**Computed gap between filled and empty levels and maximum atomic spin moment for point defects in crystals that contain oxygen**

The following table summarizes the gap between filled and empty levels and maximum atomic spin moment calculated for 15 point defects in crystals that contain oxygen, where every calculation used HSE03 in VASP. The geometries were taken from earlier relaxations performed with r2SCAN.

<table>
<tr><th>crystal</th><th>crystal structure</th><th>defect</th><th>gap between filled and empty levels (eV)</th><th>max. spin moment of an atom (μB)</th></tr>
<tr><td>K3TaO8</td><td>I-42m</td><td>Sr-doped, cell of 24 atoms</td><td>0.0</td><td>0.12</td></tr>
<tr><td>Na2MoO4</td><td>spinel</td><td>Nb-doped, cell of 56 atoms</td><td>0.6</td><td>0.23</td></tr>
<tr><td>Na2WO4</td><td>spinel</td><td>Ta-doped, cell of 28 atoms</td><td>0.3</td><td>0.23</td></tr>
<tr><td>Mg2ZnO3</td><td>P2_1/m</td><td>Zn vacancy, cell of 23 atoms</td><td>0.0</td><td>0.31</td></tr>
<tr><td>WO3</td><td>ReO3 type</td><td>H interstitial, cell of 33 atoms</td><td>0.7</td><td>0.39</td></tr>
<tr><td>AlInCdO4</td><td>Imma</td><td>N-doped, cell of 28 atoms</td><td>0.0</td><td>0.51</td></tr>
<tr><td>TiNbSbO6</td><td>P-1</td><td>4.17% N</td><td>2.0</td><td>0.57</td></tr>
<tr><td>KLaTi2O6</td><td>P4/mmm</td><td>N-doped, cell of 40 atoms</td><td>0.8</td><td>0.57</td></tr>
<tr><td>NbAlO4</td><td>I-4m2</td><td>Al-on-Nb antisite, cell of 30 atoms</td><td>1.8</td><td>0.69</td></tr>
<tr><td>MgZn2O3</td><td>P3m1</td><td>16.7% N</td><td>0.0</td><td>0.70</td></tr>
<tr><td>LiHO</td><td>–</td><td>H vacancy, sheet, cell of 23 atoms</td><td>3.3</td><td>0.73</td></tr>
<tr><td>Mg3Ti2O7</td><td>Cmc2_1</td><td>12.5% V</td><td>2.7</td><td>0.96</td></tr>
<tr><td>CaV2O5</td><td>Pmmn</td><td>In-doped, cell of 32 atoms</td><td>1.6</td><td>1.01</td></tr>
<tr><td>FeBO3</td><td>R-3c</td><td>Mn-doped, cell of 40 atoms</td><td>1.4</td><td>4.24</td></tr>
<tr><td>MnAl2O4</td><td>spinel</td><td>O vacancy, cell of 55 atoms</td><td>3.3</td><td>4.52</td></tr>
</table>

Of all entries, the O vacancy in MnAl2O4 shows the largest maximum atomic spin moment, 4.52 μB, and Sr-doped K3TaO8 the smallest, 0.12 μB. A larger gap between filled and empty levels is mostly found in crystals whose maximum atomic spin moment is also larger. This trend does not hold for every pair, however. Of MgZn2O3 with 16.7% N and the H interstitial in WO3, MgZn2O3 with 16.7% N has the larger maximum atomic spin moment (0.70 μB against 0.39 μB), yet its gap between filled and empty levels (0.0 eV) is smaller than that of the H interstitial in WO3 (0.7 eV). Although the Al-on-Nb antisite in NbAlO4 and MgZn2O3 with 16.7% N have nearly the same maximum atomic spin moment (0.69 μB and 0.70 μB), their gaps between filled and empty levels differ clearly, at 1.8 eV and 0.0 eV.